Crystals of space group P-1: maximum atomic spin moments

Using VASP with r2SCAN, we calculated the maximum atomic spin moments of 8 crystals of space group P-1. The results are tabulated here. All structures had previously been relaxed at the PBE+U level. The mean atomic mass is not a calculated result but follows from the formula.

| crystal | max. spin moment of an atom (μB) | mean atomic mass (u) |
|---|---|---|
| K4CoPd3F12 | 2.66 | 38.13 |
| Na5Cr2Ni4O12 | 2.34 | 28.07 |
| CsMnMo2O8 | 3.70 | 42.31 |
| CsRb3MnO4 | 2.71 | 56.47 |
| MnOs2As4O14 | 4.58 | 45.67 |
| LiCrMo2O8 | 2.83 | 31.57 |
| La5NiSb3O16 | 1.68 | 54.98 |
| LiV8GaO16 | 1.80 | 28.47 |

Within this table, mean atomic mass gives little indication of maximum atomic spin moment. Among all entries, MnOs2As4O14 has the largest maximum atomic spin moment at 4.58 μB, while La5NiSb3O16 has the smallest at 1.68 μB.